## Lattice parameter a and density of crystals of space group R-3m that contain hydrogen

I ran PBE calculations in the unnamed code for 8 crystals of space group R-3m that contain hydrogen, and the table collects the resulting lattice parameter a and density.

```
crystal,a (Å),density (g/cm³)
SrHfH6,3.551,6.7
LiHF2,3.049,2.1
BaHfH6,3.604,7.3
NaHF2,3.535,2.1
AgHF2,3.847,4.1
CaHfH6,3.462,6.1
HfPbH6,3.285,8.9
Li2HCl,3.375,1.6
```

The lattice parameter a is largest for AgHF2, with 3.847 Å, and smallest for LiHF2, with 3.049 Å. Comparing the density with the lattice parameter a across the table, no obvious trend shows up. The series CaHfH6 3.462 Å, SrHfH6 3.551 Å, BaHfH6 3.604 Å changes one element down a group, and the lattice parameter a increases each time.